# Crystals of space group R3m: calculated effective electron mass, effective hole mass, minimum direct gap and mean nearest-neighbour distance

All entries in the table below, the effective electron mass, effective hole mass, minimum direct gap and mean nearest-neighbour distance of 7 crystals of space group R3m, are results of calculations with LDA performed in SIESTA.

```
crystal    electron mass (mₑ)  hole mass (mₑ)  minimum direct gap (eV)  mean nearest-neighbour distance (Å)
GeTe                     0.10             0.1                      0.5                                 2.84
Zn5Te4Se                 0.10             0.2                      0.8                                 2.54
Zn5Se2S3                 0.14             0.4                      1.6                                 2.34
ZnAlPS                   0.36             0.4                      2.2                                 2.31
Ti2BrN2Cl                1.35             0.8                      1.1                                 2.20
Mg2Zn3O5                 0.24             0.8                      1.6                                 1.95
MgAlInO4                 0.32             2.5                      2.9                                 1.93
```

- Crystals with a larger mean nearest-neighbour distance mostly show a smaller effective hole mass, even if a few do not follow this pattern.
- Mg2Zn3O5 and MgAlInO4 have almost equal mean nearest-neighbour distance, 1.95 Å and 1.93 Å, yet their effective hole mass is quite different: 0.8 mₑ for the first and 2.5 mₑ for the second.
- The mean nearest-neighbour distance spans a range from 1.93 Å for MgAlInO4 to 2.84 Å for GeTe.